Crystals that contain tin: calculated transverse speed of sound and elastic constant C12

We calculated the transverse speed of sound and elastic constant C12 of 17 crystals that contain tin with PBEsol, using the unnamed code, and collect the results in the table below.

```
crystal,structure,transverse speed of sound (km/s),C12 (GPa)
InAuSn2,P4/mmm,0.86,67
CuAu5Sn6,P-3m1,1.50,84
In2SnTe,I-42d,1.68,30
AgPdSn,I4/mmm,1.81,121
Pd5Sn,R32,2.10,167
ThPdSn,half-Heusler,2.11,70
SiSn4,R-3m,2.14,34
Sn3N4,P6_3/m,2.31,109
MgSn2P2,R-3m,2.52,45
SiGe3Sn2,P3m1,2.63,37
Zr2CoAuSn2,R3m,2.67,95
ZnSnO3,R32,2.88,154
MoSn2,P6_222,2.89,72
SnSF2,P4/mmm,2.97,7
Lu2Sn2O7,Fd-3m,3.40,107
Mg3CdSiSnO8,R3m,3.57,115
MgSnO3,R32,3.77,117
```

No systematic correlation between the transverse speed of sound and the elastic constant C12 is apparent in these data. Among the crystals considered, Pd5Sn has the highest elastic constant C12 (167 GPa), whereas SnSF2 has the lowest elastic constant C12 (7 GPa). Although the transverse speed of sound is almost identical for Pd5Sn (2.10 km/s) and SiSn4 (2.14 km/s), the elastic constant C12 differs markedly, at 167 GPa and 34 GPa, respectively. The mean elastic constant C12 is 123 GPa among the 4 crystals that contain oxygen and 72 GPa among the remaining ones.